This table collects 11 crystals of the Cu3Au type together with their lattice parameter a, heat capacity at 300 K and linear thermal expansion coefficient at 300 K. The values come from calculations with PET-OMAD-S, run in UPET.

```
crystal  a (Å)  isobaric heat capacity at 300 K (J/(K·mol of atoms))  linear thermal expansion at 300 K (×10⁻⁶/K)
VRh3      3.75                                                  23.8                                            9
PdRu3     3.79                                                  24.1                                            9
TiIr3     3.83                                                  24.0                                            8
NiW3      3.86                                                  24.1                                            7
HfRh3     3.89                                                  24.2                                            9
AgPd3     3.91                                                  24.6                                           14
TiAl3     3.95                                                  22.5                                           11
LiAu3     3.98                                                  24.3                                           15
AlAg3     4.02                                                  25.5                                           23
MgAg3     4.08                                                  24.9                                           20
LuIn3     4.53                                                  25.1                                           16
```

As a general tendency, the lattice parameter a is larger where the linear thermal expansion coefficient at 300 K is larger. The trend is not followed by VRh3 and NiW3. The linear thermal expansion coefficient at 300 K of VRh3 is larger (9 ×10⁻⁶/K, against 7 ×10⁻⁶/K for NiW3), while the lattice parameter a of VRh3, at 3.75 Å, is smaller than the 3.86 Å of NiW3. The lattice parameter a runs from 3.75 Å for VRh3 up to 4.53 Å for LuIn3.